The table below lists the density, formation energy and volume per atom of 12 crystals of space group C2/m, all calculated with r2SCAN in the unnamed plane-wave code.

| crystal | density (g/cm³) | formation energy (eV/atom) | volume per atom (Å³) |
|---|---|---|---|
| Li3In2CoO6 | 5.6 | -1.8382 | 10.0 |
| Sc3Ga4InO12 | 5.4 | -2.7106 | 11.1 |
| YScSi2O7 | 3.7 | -3.4805 | 12.2 |
| ZnSnO3 | 6.3 | -1.7259 | 12.2 |
| Ca3V2O8 | 3.5 | -3.0780 | 12.9 |
| Y6ScAlN8 | 5.5 | -1.8090 | 13.5 |
| NaBiO3 | 6.2 | -1.2389 | 15.0 |
| TiNbMo2 | 8.5 | -0.0672 | 16.3 |
| TaAg5 | 11.6 | 0.2334 | 17.2 |
| WGeSn | 12.0 | 0.3419 | 17.3 |
| YS2 | 3.7 | -2.0435 | 23.0 |
| Ba5SeS4 | 4.4 | -2.4330 | 33.8 |

At the upper end of the range of formation energy lies WGeSn with 0.3419 eV/atom, and at the lower end YScSi2O7 with -3.4805 eV/atom. Moving to entries with a higher formation energy, one usually finds that the density is higher as well. One deviation concerns YS2 and Sc3Ga4InO12, where the formation energy is higher for YS2 (-2.0435 eV/atom, compared with -2.7106 eV/atom for Sc3Ga4InO12) but the density of YS2 (3.7 g/cm³) is lower than that of Sc3Ga4InO12 (5.4 g/cm³). Averaged over the 6 entries that contain oxygen, the formation energy is -2.3453 eV/atom, whereas the remaining crystals average -0.9629 eV/atom.